The following values are calculated, not measured: density of states near the Fermi level, lattice parameter a and Fermi velocity for 8 crystals of space group P4_2/mmc, obtained with PBEsol in GPAW.

```
crystal  DOS within 0.2 eV of the Fermi level (states/eV per atom)   a (Å)  mean Fermi velocity (×10⁵ m/s)
GeH                                                          0.285  2.7561                           11.39
SnH                                                          0.293  3.9277                           12.37
CuSe                                                         0.341  3.6276                            7.57
CuS                                                          0.381  3.4389                            6.40
AgO                                                          0.438  3.2332                            3.60
SnS                                                          0.488  3.5955                            5.11
ZrH                                                          0.540  3.1884                            3.65
PbS                                                          0.636  3.9233                            3.81
```

- At the upper end of the density of states near the Fermi level values is PbS with 0.636 states/eV per atom. At the lower end is GeH with 0.285 states/eV per atom.
- There is a general tendency for the density of states near the Fermi level to be lower in crystals whose Fermi velocity is higher, with some departures.
- One departure from the trend: PbS has a higher Fermi velocity than AgO (3.81 ×10⁵ m/s versus 3.60 ×10⁵ m/s), while its density of states near the Fermi level is higher (0.636 states/eV per atom versus 0.438 states/eV per atom).
- Averaged over the 3 crystals that contain sulfur, the density of states near the Fermi level is 0.502 states/eV per atom. For the rest of the table the mean is 0.379 states/eV per atom.